Using MACE-MPA-0 in MACE 0.3.16, we calculated the volume per atom and density of 18 crystals of space group I4/mmm, and the results are listed below. For mean atomic mass, the formula is all that is needed, so this column is not a calculated property.

| crystal | volume per atom (Å³) | mean atomic mass (u) | density (g/cm³) |
|---|---|---|---|
| K2Na2Cl2O | 26.9 | 30 | 1.9 |
| Na4Li2MnCl8 | 22.6 | 30 | 2.2 |
| TlCu2S2 | 20.0 | 79 | 6.6 |
| Ta | 18.5 | 181 | 16.2 |
| LaCo2Ge2 | 17.2 | 80 | 7.7 |
| Ag3Pt4 | 16.5 | 158 | 15.8 |
| Sc2Ga2P3N | 16.5 | 42 | 4.2 |
| Ni3PtSi4Ge4 | 15.6 | 65 | 6.9 |
| AlPt2 | 14.9 | 139 | 15.5 |
| GaRu3 | 14.0 | 93 | 11.1 |
| Nb2PbAs2O9 | 13.6 | 49 | 6.0 |
| Sr2CrO4 | 13.5 | 42 | 5.1 |
| Zr5C2N3 | 12.6 | 52 | 6.9 |
| Al2Fe | 12.4 | 37 | 4.9 |
| MnGaNi2 | 12.2 | 61 | 8.2 |
| Co2Cu | 11.3 | 60 | 8.9 |
| Mn5Co3 | 10.8 | 56 | 8.6 |
| TiGe2O6 | 9.3 | 32 | 5.7 |

For density, the extremes are Ta (16.2 g/cm³), with the highest value, and K2Na2Cl2O (1.9 g/cm³), with the lowest value. Crystals with a higher mean atomic mass tend to have a higher density as well, though there are exceptions.

Exceptions exist. For TlCu2S2, the mean atomic mass is 79 u and the density 6.6 g/cm³, for Mn5Co3 they are 56 u and 8.6 g/cm³, so the mean atomic mass of TlCu2S2 is higher while its density is lower. Although the atoms of TlCu2S2 are heavier than those of Mn5Co3, TlCu2S2 is less dense. This comes down to volume alone: 20.0 Å³ per atom against 10.8 Å³. Density is mean atomic mass divided by volume per atom, and here the volume difference wins. LaCo2Ge2 also breaks the pattern relative to Co2Cu. With 80 u, its mean atomic mass is higher than the 60 u of Co2Cu, while its density is lower, at 7.7 g/cm³ compared with 8.9 g/cm³. Comparing LaCo2Ge2 and Co2Cu, LaCo2Ge2 has heavier atoms but still ends up less dense. The roomier packing of LaCo2Ge2 (17.2 Å³ per atom, versus 11.3 Å³) is what does it, since density is mean atomic mass divided by volume per atom. Splitting the table, the 3 entries that contain platinum come out at a mean density of 12.7 g/cm³, compared with 6.9 g/cm³ for the remainder.